### Calculated maximum gap near the Fermi level and maximum atomic spin moment of point defects in crystals that contain titanium

This table covers 7 point defects in crystals that contain titanium. The columns give maximum gap near the Fermi level and maximum atomic spin moment, calculated with revPBE in GPAW. The structures used here come from a relaxation with PBE. That step came first.

| crystal | crystal structure | defect | max. gap near the Fermi level (eV) | max. spin moment of an atom (μB) |
|---|---|---|---|---|
| Ti3NiO6 | R3 | Co-doped, cell of 40 atoms | 0.4 | 2.1 |
| PbTiO3 | Cmm2 | 25% In, +1% biaxial strain in the (110) plane | 0.7 | 0.3 |
| Ba2ZrTiO6 | Fm-3m | 16.7% N | 1.2 | 0.3 |
| ZrTi2Pb3O9 | Pmm2 | 11.1% N | 1.5 | 0.2 |
| TiSiO4 | Pnc2 | Ti vacancy, cell of 23 atoms | 1.7 | 0.4 |
| SrTiO3 | cubic perovskite | Ti-on-Sr antisite, cell of 40 atoms | 1.7 | 1.4 |
| HfTi3O8 | P2/m | 12.5% F | 2.3 | 0.4 |

Here the maximum atomic spin moment says little about the maximum gap near the Fermi level. No clear trend is seen. The maximum gap near the Fermi level is largest for HfTi3O8 with 12.5% F (2.3 eV) and smallest for Co-doped Ti3NiO6 (0.4 eV).